## Single layers: in-plane Young's modulus and mean nearest-neighbour distance

For 11 single layers, the table gives the in-plane Young's modulus and mean nearest-neighbour distance as calculated with vdW-DF-cx in SIESTA.

| crystal | in-plane Young's modulus (N/m) | mean nearest-neighbour distance (Å) |
|---|---|---|
| ReTeS | 90.57 | 2.524 |
| Sb | 33.63 | 2.862 |
| PbI2 | 14.50 | 3.242 |
| As | 38.88 | 2.518 |
| Bi | 23.32 | 3.006 |
| P | 55.60 | 2.252 |
| MoTeS | 109.70 | 2.535 |
| ScSbTe2Se | 66.20 | 2.864 |
| CdI2 | 27.16 | 2.997 |
| CaI2 | 19.52 | 3.125 |
| GaSe | 71.02 | 2.478 |

For the mean nearest-neighbour distance, the extremes are PbI2 at 3.242 Å and P at 2.252 Å. On the whole, the in-plane Young's modulus is lower where the mean nearest-neighbour distance is larger. Compare MoTeS with P. The mean nearest-neighbour distance of MoTeS is larger (2.535 Å against 2.252 Å), while its in-plane Young's modulus is higher (109.70 N/m against 55.60 N/m). Similar mean nearest-neighbour distance does not mean similar in-plane Young's modulus. For As and MoTeS the mean nearest-neighbour distance is 2.518 Å and 2.535 Å, the in-plane Young's modulus 38.88 N/m and 109.70 N/m.